# Computed distance to the site's neighbours and substitution energy for aluminium-doped crystals

We calculated the distance to the site's neighbours and substitution energy of 16 aluminium-doped crystals with r2SCAN, using the unnamed plane-wave code, and list them in the following table.

| crystal | crystal structure | defect | mean distance to neighbours (Å) | substitution energy (eV) |
|---|---|---|---|---|
| Y3Sc4N7 | R3m | Al-doped, cell of 42 atoms | 2.2489 | 2.45 |
| NbN | NiAs type | Al-doped, cell of 36 atoms | 2.1636 | 2.08 |
| Y2O3 | P-3m1 | Al-doped, cell of 45 atoms | 2.3770 | 1.94 |
| InTe | rock salt | Al-doped, cell of 32 atoms | 2.9386 | 0.37 |
| ScAgGe | P-62m | Al-doped, cell of 54 atoms | 2.7204 | 0.27 |
| ZrTi3Si8 | Amm2 | Al-doped, cell of 36 atoms | 2.6884 | 0.23 |
| Si3GeSn | R3m | Al-doped, cell of 30 atoms | 2.4801 | 0.20 |
| SiTe2 | – | Al-doped, sheet, cell of 24 atoms | 2.6253 | -0.44 |
| MnPt3 | Cu3Au type | Al-doped, cell of 32 atoms | 2.7520 | -0.75 |
| Ge3SnC4 | Pm | Al-doped, cell of 32 atoms | 2.0100 | -0.93 |
| CrMo3N4 | P-3m1 | Al-doped, cell of 32 atoms | 2.0370 | -0.94 |
| Si3GeO8 | Cmmm | Al-doped, cell of 48 atoms | 1.8667 | -2.38 |
| MgZn5O6 | P3m1 | Al-doped, cell of 36 atoms | 1.7955 | -2.60 |
| ZnH2O2 | – | Al-doped, sheet, cell of 45 atoms | 1.9122 | -2.83 |
| GaAgO2 | R-3m | Al-doped, cell of 52 atoms | 1.9292 | -2.98 |
| TiNiO3 | R-3 | Al-doped, cell of 40 atoms | 1.9415 | -3.60 |

The distance to the site's neighbours is usually larger where the substitution energy is higher. The trend does not hold for Al-doped NbN and Al-doped MnPt3, among others: Al-doped NbN has the higher substitution energy of the two (2.08 eV against -0.75 eV) but a smaller distance to the site's neighbours (2.1636 Å against 2.7520 Å). The same kind of exception is seen for Al-doped Y3Sc4N7 relative to Al-doped ScAgGe. The substitution energy of Al-doped Y3Sc4N7 is higher at 2.45 eV versus 0.27 eV, yet its distance to the site's neighbours of 2.2489 Å is smaller than the 2.7204 Å found for Al-doped ScAgGe. The highest substitution energy in the table belongs to Al-doped Y3Sc4N7 (2.45 eV), the lowest substitution energy to Al-doped TiNiO3 (-3.60 eV).

Only neutral defects are considered, and the pure elements serve as the reservoir for exchanged atoms.